### Band gaps for a set of crystals that contain iodine

The table lists the band gaps of 10 crystals that contain iodine, calculated with r2SCAN in the unnamed plane-wave code. Before these calculations, the structures had been relaxed with PBEsol. Unlike the other columns, the mean atomic mass comes from the formula alone and was not calculated.

| crystal | mean atomic mass (u) | band gap (eV) |
|---|---|---|
| La5Si5I3 (C2/m) | 93.5 | 0.000 |
| In4Sb3I3 (P2/m) | 120.5 | 0.000 |
| VNiI2F (P2/m) | 76.5 | 0.204 |
| CuAgI2 (R-3m) | 106.3 | 0.279 |
| AlGaAg2As2I2 (C2) | 89.5 | 1.016 |
| RbTlPb2I6 (P4/mmm) | 146.6 | 1.689 |
| Cs4ZrHfI8Br4 (C2/m) | 118.7 | 2.100 |
| Na2IF (R-3m) | 48.0 | 2.377 |
| Cs4ZrHfIBr11 (Cm) | 100.4 | 2.823 |
| Cs3Rb3IBr2Cl3 (Cmm2) | 87.3 | 5.034 |

Comparing the band gap with the mean atomic mass, no clear pattern appears in these data.